I computed volume per atom, Fermi velocity and density for 7 crystals that contain copper with r2SCAN+D4, using VASP 6.6.1. The results are in the table. The mean atomic mass follows from the formula alone.

```
crystal,structure,volume per atom (Å³),mean Fermi velocity (×10⁵ m/s),mean atomic mass (u),density (g/cm³)
CuAu3,Cu3Au type,15.99,8.9,163.61,16.99
Cu2O,antifluorite,10.93,1.1,47.70,7.25
LaCu2,P6/mmm,20.34,5.7,88.67,7.24
Al2Cu,antifluorite,15.53,11.9,39.17,4.19
Al3Cu,P4/mmm,14.40,10.6,36.12,4.16
Al3Cu,Cu3Au type,14.48,12.5,36.12,4.14
Al3Cu,C2/m,14.48,11.4,36.12,4.14
```

Averaged over the 4 crystals that contain aluminium, the density is 4.16 g/cm³. For the others it is 10.49 g/cm³. The mean atomic mass and the density tend to rise together in this table. One exception: LaCu2 has a higher mean atomic mass than Cu2O, 88.67 u against 47.70 u, but its density is lower, 7.24 g/cm³ against 7.25 g/cm³. Mean atomic mass in u, divided by volume per atom in Å³, and multiplied by 1.6605, gives the density in g/cm³.